### Computed density, minimum optical phonon frequency and maximum zone-centre phonon frequency without LO shift across crystals of space group Amm2 that contain nitrogen

This table collects calculated density, minimum optical phonon frequency and maximum zone-centre phonon frequency without LO shift for 9 crystals of space group Amm2 that contain nitrogen, obtained with PBE in the unnamed plane-wave code.

| crystal | density (g/cm³) | min. optical phonon at Γ (cm⁻¹) | max. phonon at Γ, no LO shift (cm⁻¹) |
|---|---|---|---|
| SnPN3 | 4.5 | −55 | 1049.00 |
| GePN3 | 4.0 | −47 | 1066.45 |
| Sr4In2PN | 4.3 | 38 | 332.59 |
| Zr3TiN2 | 6.3 | 57 | 540.41 |
| SiPN3 | 3.0 | 66 | 1103.90 |
| ZrTi7N4 | 5.2 | 70 | 617.51 |
| Ga3InN4 | 6.2 | 102 | 646.89 |
| VW2N3 | 13.0 | 107 | 600.55 |
| Ta6CN5 | 13.9 | 136 | 752.27 |

The minimum optical phonon frequency ranges from −55 cm⁻¹ for SnPN3 to 136 cm⁻¹ for Ta6CN5. The minimum optical phonon frequency generally follows the density: a higher density mostly comes with a higher minimum optical phonon frequency. SnPN3 has a higher density than SiPN3 (4.5 g/cm³ against 3.0 g/cm³), yet its minimum optical phonon frequency is lower: −55 cm⁻¹ against 66 cm⁻¹. Replacing one element by the next in its group lowers the minimum optical phonon frequency at each step: SiPN3 66 cm⁻¹, GePN3 −47 cm⁻¹, SnPN3 −55 cm⁻¹. The 4 crystals that contain phosphorus have a mean minimum optical phonon frequency of 0 cm⁻¹, the others a mean of 94 cm⁻¹.

The phonon frequencies below follow the usual convention: imaginary values are written with a negative sign. Where one appears, the structure is not stable in this form.